Crystals with the wurtzite structure and their band gap, mean nearest-neighbour distance, lattice parameter c and formation energy

For 8 crystals with the wurtzite structure, we calculated the band gap, mean nearest-neighbour distance, lattice parameter c and formation energy with MS2, running GPAW. Here is what came out.

```
crystal,band gap (eV),mean nearest-neighbour distance (Å),c (Å),formation energy (eV/atom)
InN,0.000,2.1579,5.71,0.053
GaSb,0.308,2.6413,7.09,-0.125
SiGe,0.827,2.3999,6.46,0.056
AlSb,1.445,2.6663,7.15,-0.231
GaP,1.778,2.3762,6.38,-0.402
GaN,1.786,1.9715,5.24,-0.444
AlN,4.560,1.8916,4.99,-1.478
BN,5.697,1.5570,4.20,-1.277
```

Of the crystals in the table, SiGe has the highest formation energy, at 0.056 eV/atom, and AlN the lowest, at −1.478 eV/atom. On the whole, the formation energy goes down as the band gap goes up, although some crystals may not fit the trend.

SiGe and InN go against this. The band gap of SiGe is larger (0.827 eV versus 0.000 eV), but its formation energy, 0.056 eV/atom, is higher than the 0.053 eV/atom of InN. If we take only the 4 crystals that contain nitrogen, their mean formation energy is −0.786 eV/atom, while the rest of the table averages −0.176 eV/atom. Along BN −1.277 eV/atom, AlN −1.478 eV/atom, GaN −0.444 eV/atom, InN 0.053 eV/atom, where only one element moves down its group, the formation energy shows no steady trend.